**Electron affinity and band gap for films that contain caesium**

We calculated electron affinity and band gap for 16 films that contain caesium. The method was PBEsol. The program was Quantum ESPRESSO 7.5. The results are listed below.

| crystal | crystal structure | film | electron affinity (eV) | band gap (eV) |
|---|---|---|---|---|
| CsCdBr3(10-10) | P6_3/mmc | 6.6 Å | 2.53 | 3.20 |
| CsHF2(100) | I4/mcm | 6.1 Å | 1.21 | 6.43 |
| CsRbTiF6(11-20) | P3m1 | 9.1 Å | 3.49 | 4.43 |
| Cs3HF2(001) | Immm | 12.8 Å | 0.65 | 2.51 |
| CsReN2F2(001) | C2/c | 9.2 Å | 3.62 | 1.63 |
| CsI(110) | CsCl type | 12.7 Å | 1.50 | 3.48 |
| CsO(010) | Immm | 6.4 Å | 1.14 | 1.23 |
| CsNbF6(11-20) | R-3 | 8.0 Å | 3.94 | 5.65 |
| CsInTe3(010) | P2_1/c | 13.3 Å | 3.09 | 1.16 |
| Cs2IF(100) | P4/mbm | 13.1 Å | 0.83 | 2.65 |
| Cs2SnBrCl5(100) | I4mm | 3.7 Å | 4.03 | 2.79 |
| CsCl(110) | CsCl type | 23.0 Å | 0.91 | 4.55 |
| Cs2S3(100) | Cmc2_1 | 15.1 Å | 2.87 | 1.41 |
| CsBrF6(11-20) | R-3 | 8.0 Å | 4.45 | 3.92 |
| Cs2HfS3(010) | P2_1/m | 3.9 Å | 2.14 | 2.48 |
| CsBaI3(010) | Pnma | 10.5 Å | 2.17 | 3.63 |

The electron affinity ranges from 0.65 eV for Cs3HF2(001) to 4.45 eV for CsBrF6(11-20). The band gaps and the electron affinities in this table are not clearly related. The mean electron affinity is 3.67 eV for the 3 crystals that contain bromine. For the remaining crystals it is 2.12 eV.